Data for crystals that contain ruthenium: volume per atom, Debye temperature and bulk modulus

Listed below are the volume per atom, Debye temperature and bulk modulus of 16 crystals that contain ruthenium. All values were obtained from calculations with CHGNet 0.3.0 in the chgnet package.

| crystal | volume per atom (Å³) | elastic Debye temperature (K) | bulk modulus (GPa) |
|---|---|---|---|
| HfRu (CsCl type) | 17.114 | 160.98 | 206 |
| ScRu (CsCl type) | 16.553 | 231.21 | 175 |
| NbRu3 (Cu3Au type) | 15.008 | 173.20 | 238 |
| PtRu2 (CdI2 type) | 14.595 | 290.21 | 260 |
| Ru3Mo (Cu3Au type) | 14.390 | 242.49 | 268 |
| Ba2TaRuO6 (Fm-3m) | 13.860 | 326.36 | 142 |
| VRu (CsCl type) | 13.676 | 209.15 | 186 |
| RuWO5 (Amm2) | 13.527 | 395.92 | 170 |
| AlRu (CsCl type) | 13.482 | 340.23 | 202 |
| CsGaRu2O6 (P4/mmm) | 13.457 | 434.49 | 154 |
| LaScRuBiO6 (R3) | 13.303 | 278.24 | 112 |
| SrRuO3 (cubic perovskite) | 12.640 | 384.73 | 156 |
| Fe2RuBiO6 (R3) | 12.169 | 295.47 | 97 |
| La2AlRuO6 (P4/mmm) | 11.920 | 350.62 | 190 |
| Ti2FeRuO6 (R3) | 10.764 | 312.70 | 142 |
| Li4Co3RuO8 (R-3m) | 8.613 | 455.42 | 103 |

Ru3Mo is found to have the highest bulk modulus in the table (268 GPa), while Fe2RuBiO6 has the lowest (97 GPa). For most entries, a larger volume per atom is accompanied by a higher bulk modulus. This does not hold for Ba2TaRuO6 and La2AlRuO6. The volume per atom of Ba2TaRuO6 is larger (13.860 Å³ against 11.920 Å³), but its bulk modulus is lower (142 GPa against 190 GPa). The mean bulk modulus is 141 GPa among the 9 crystals that contain oxygen and 219 GPa among those that do not.